## Results for crystals of four elements: density, elastic constant C44 and elastic constant C13

Below are 18 crystals of four elements with their density, elastic constant C44 and elastic constant C13, each calculated with PET-OMat-S using UPET 0.3.1.

| crystal | structure | density (g/cm³) | C44 (GPa) | C13 (GPa) |
|---|---|---|---|---|
| CsYBr2Cl2 | R3m | 3.55 | 12 | 14.32 |
| ZrSi4GeN8 | I-4 | 4.18 | 130 | 164.64 |
| ZrHf2MoN4 | P3m1 | 10.58 | 112 | 185.04 |
| NbMn2AlS6 | R3 | 3.85 | 16 | 16.81 |
| CrInCoCu | P4mm | 8.22 | 73 | 87.56 |
| Sr2AgAuSb2 | P-6m2 | 6.89 | 20 | 22.71 |
| ZrCoNiSi2 | I-4m2 | 6.45 | 94 | 137.58 |
| LiMnBe3Au3 | R3 | 10.52 | 34 | 62.79 |
| Ga2CuPt4Re | R-3m | 16.12 | 8 | 156.31 |
| CaCrB2O6 | R-3 | 3.31 | 41 | 67.81 |
| Li2MnCo3O8 | R3m | 4.53 | 44 | 57.33 |
| Fe2Cu2SbAs | P4mm | 8.09 | 36 | 50.88 |
| Li2WSnO6 | R3 | 6.31 | 102 | 88.67 |
| Zn4TeSeS2 | P-4m2 | 4.75 | 36 | 44.85 |
| TiNb3C2N2 | P-6m2 | 7.25 | 68 | 156.02 |
| Mg5Zn3Se7S | R3m | 3.72 | 16 | 30.41 |
| NiPd2IrSi2 | P3m1 | 10.02 | 61 | 139.63 |
| Al3CoAgPt | P4mm | 8.55 | 60 | 116.03 |

No crystal here exceeds ZrSi4GeN8 in elastic constant C44 (130 GPa), and none falls below Ga2CuPt4Re (8 GPa). In most pairs of crystals, the one with the higher elastic constant C44 also has the higher elastic constant C13. One exception involves Li2MnCo3O8 and Ga2CuPt4Re. The elastic constant C44 of Li2MnCo3O8 (44 GPa) exceeds that of Ga2CuPt4Re (8 GPa), while its elastic constant C13 (57.33 GPa) is lower than that of Ga2CuPt4Re (156.31 GPa). The mean elastic constant C44 is 112 GPa for the 3 crystals that contain zirconium and 42 GPa for all other entries.